Computed band gap, density, volume per atom and formation energy, crystals that contain oxygen

The data set covers 11 crystals that contain oxygen. Their band gap, density, volume per atom and formation energy are computed values, from SCAN+rVV10 calculations run in VASP 6.6.1.

```
crystal    structure  band gap (eV)  density (g/cm³)  volume per atom (Å³)  formation energy (eV/atom)
HfO2          Pca2_1            4.9             10.8                  10.8                       -3.95
MgHfO3           R-3            5.6              7.4                  11.2                       -3.57
SiO2          P6_222            6.2              2.5                  13.6                       -3.10
HfCdO3           R-3            3.5              8.7                  12.9                       -2.87
NaNbO3          P4mm            2.2              4.4                  12.3                       -2.82
Mg2SiGeO6       C2/m            4.5              4.8                   8.5                       -2.64
FeO        rock salt            0.0              6.2                   9.6                       -1.32
LiO         P4_2/mmc            0.0              1.9                  10.2                       -1.30
RuO2          rutile            0.0              7.1                  10.3                       -1.29
IrO2          rutile            0.0             11.8                  10.6                       -0.96
PdO2       CdI2 type            1.2              6.9                  11.1                       -0.60
```

Taking only the 3 crystals that contain hafnium, the mean band gap comes to 4.7 eV. The other crystals give a mean of 1.8 eV. As a rule, though not without exception, a larger band gap is accompanied by a lower formation energy in this set. PdO2 and FeO go against this tendency. The band gap of PdO2 is larger (1.2 eV compared with 0.0 eV), but its formation energy, at -0.60 eV/atom, is higher than the -1.32 eV/atom of FeO.